Values of maximum zone-centre phonon frequency without LO shift, bulk modulus, volume per atom and Young's modulus calculated for crystals of space group R-3m that contain chlorine

The maximum zone-centre phonon frequency without LO shift, bulk modulus, volume per atom and Young's modulus reported here for 19 crystals of space group R-3m that contain chlorine are calculated values. They were obtained with UPET, using PET-OMat-S.

```
crystal,"max. phonon at Γ, no LO shift (cm⁻¹)",bulk modulus (GPa),volume per atom (Å³),Young's modulus (GPa)
Li5BrCl4,384.5,29.8,17.79,47.10
Li4BrCl3,382.2,29.4,17.98,46.42
Li4PCl,474.2,23.2,18.37,39.54
Li4AsCl,445.5,19.1,19.64,32.01
LuTaP2Cl2,347.3,55.8,21.42,46.11
YTaP2Cl2,354.9,61.5,21.95,45.09
GdTaP2Cl2,360.6,66.2,22.16,38.22
NaAgCl2,181.1,31.9,22.60,23.33
LaTaP2Cl2,373.7,62.7,23.19,29.39
Ca2PCl,266.2,34.0,25.85,49.95
GePbCl4,180.7,40.0,26.75,19.31
Ca10As5Br4Cl,233.2,30.4,28.60,45.19
Sr2PCl,236.0,29.5,30.59,43.96
KLaCl4,232.7,21.9,31.00,26.71
Sr10As5Br4Cl,180.2,25.6,33.56,37.61
CsLaCl4,234.4,21.1,34.72,23.74
CsK3Cl4,176.0,14.7,35.23,20.61
Cs4NbBiCl12,343.3,4.6,37.20,6.61
Cs2Rb2PCl,176.1,9.3,48.70,12.24
```

Of the crystals listed, Li4PCl has the highest maximum zone-centre phonon frequency without LO shift (474.2 cm⁻¹) and CsK3Cl4 the lowest maximum zone-centre phonon frequency without LO shift (176.0 cm⁻¹). In general, a larger volume per atom is accompanied by a lower maximum zone-centre phonon frequency without LO shift. One deviation from the trend is found when Cs4NbBiCl12 is compared with GePbCl4: with a larger volume per atom (37.20 Å³ against 26.75 Å³), Cs4NbBiCl12 nevertheless has a maximum zone-centre phonon frequency without LO shift that is higher (343.3 cm⁻¹ against 180.7 cm⁻¹).